**Table of density and volume per atom for crystals of space group Cmmm**

The table lists 20 crystals of space group Cmmm with their density and volume per atom. Every value comes from my PET-OMat-S calculations in UPET.

```
crystal     density (g/cm³)  volume per atom (Å³)
Ge3SnTe4                6.2                  28.5
Ce2GaSb4As              7.6                  25.0
TaNb                   12.4                  18.3
TiTa3                  13.6                  18.0
AlSbSe2O2               5.3                  17.5
CoPd3Si8                5.5                  15.3
VW                     13.1                  14.8
TiNi2PtSi8              5.5                  14.8
TiSi                    4.3                  14.6
TaBiO4                  8.6                  14.5
WSiGe                  10.8                  14.5
MnMo                    9.2                  13.6
MnPbO4                  7.4                  12.2
Ta2NbC3                12.0                  11.3
CdCo4PbB4               8.9                  11.2
YScAl2N4                4.5                  11.2
TiCrN                   5.7                  11.1
Hf2TiVN4               10.0                  10.7
Mn4AlInB4               6.8                   9.8
Si3GeO8                 4.7                   8.5
```

TiTa3 comes out on top in density at 13.6 g/cm³, while TiSi sits at the bottom with 4.3 g/cm³. I can't find any clear relation between density and volume per atom in this table. If you take the mean atomic mass in u and divide by the volume per atom in Å³, then multiply by 1.6605, you get the density in g/cm³. Among the 4 crystals that contain tantalum, the mean density is 11.7 g/cm³, compared with 7.2 g/cm³ for the remaining ones.